This table summarizes outward shift of the neighbours and maximum shift of a host atom of 14 point defects in crystals that contain indium, as computed at the PBEsol level with the unnamed plane-wave code.

| crystal | crystal structure | defect | mean outward shift of neighbours (Å) | max. shift of a host atom (Å) |
|---|---|---|---|---|
| GaInSb2 | C2 | Sb vacancy (next to 2 Ga and 2 In), cell of 35 atoms | -0.35 | 1.17 |
| GaInTe2 | – | Te vacancy (next to 3 Ga), sheet, cell of 35 atoms | -0.35 | 0.40 |
| Ga2In3As5 | R3m | As vacancy (site 4 of 5), cell of 39 atoms | -0.26 | 1.02 |
| AlIn2As3 | P3m1 | Al vacancy, cell of 23 atoms | -0.24 | 0.66 |
| GaInSbAs | P3m1 | Ga-on-Sb antisite, cell of 36 atoms | -0.15 | 0.19 |
| AlIn3P4 | P-43m | Al-on-In antisite, cell of 32 atoms | -0.14 | 0.14 |
| Al3In | I4/mmm | In vacancy, cell of 35 atoms | -0.12 | 0.22 |
| AlIn3Sb3N | R3m | Al-on-Sb antisite, +1.2% biaxial strain in the (0001) plane, cell of 32 atoms | -0.12 | 0.52 |
| AlIn3N4 | P3m1 | N vacancy (site 3 of 4), cell of 31 atoms | -0.08 | 0.10 |
| Ti6AlInC2 | P4/mmm | Ti vacancy (site 3 of 3), cell of 29 atoms | -0.06 | 0.07 |
| GaIn3As4 | Cm | As-on-In antisite (site 1 of 3), cell of 32 atoms | -0.03 | 0.07 |
| MgGaInO4 | R3m | In-on-Ga antisite, cell of 28 atoms | 0.13 | 0.13 |
| MnInO3 | P6_3/mmc | In-on-Mn antisite, cell of 30 atoms | 0.14 | 0.17 |
| In2CdSiAs4 | I-42m | In-on-Si antisite, cell of 32 atoms | 0.21 | 0.22 |

Where the maximum shift of a host atom is larger, the outward shift of the neighbours is usually smaller. Compared with the N vacancy in AlIn3N4, the In-on-Si antisite in In2CdSiAs4 has a larger maximum shift of a host atom (0.22 Å versus 0.10 Å) and yet a larger outward shift of the neighbours (0.21 Å versus -0.08 Å). Crystals that contain antimony (3 in total) have a mean maximum shift of a host atom of 0.63 Å, against 0.29 Å for the others.